Calculated surface energy and work function of films with (010) faces

Using SIESTA with WC, we calculated the surface energy and work function of 14 films with (010) faces. Here are the numbers.

```
crystal,crystal structure,film,surface energy (J/m²),work function (eV)
CoNiSi2(010),Pmn2_1,15.4 Å,2.994,4.8
FeCo(010),Cmme,7.9 Å,2.917,4.7
W3Mo2Si10(010),Fmmm,7.8 Å,2.700,4.4
NiCu2(010),Immm,8.8 Å,2.460,4.6
ZrMoP2(010),Imm2,6.8 Å,2.171,4.3
NiPtSi2(010),Pmn2_1,10.8 Å,2.114,4.8
Pt2Si(010),Pnma,7.3 Å,1.929,4.9
TiPdSi2(010),P2_1/m,7.0 Å,1.628,4.4
HfWO4(010),Pmmm,3.4 Å,1.383,4.5
Cd4PbS5(010),C2/m,5.8 Å,0.890,4.5
PdS2(010),Pbca,8.4 Å,0.698,4.9
Cu2SnTe3(010),Imm2,19.3 Å,0.400,4.5
Sn2Sb2Se5(010),Cm,8.9 Å,0.311,4.7
CsK4(010),C2/m,14.7 Å,0.193,0.9
```

- For the surface energy, the range runs from 0.193 J/m² for CsK4(010) up to 2.994 J/m² for CoNiSi2(010).
- In this table there is no clear relation between the work function and the surface energy.
- The 3 crystals that contain nickel have a mean surface energy of 2.523 J/m², compared with 1.384 J/m² for the others.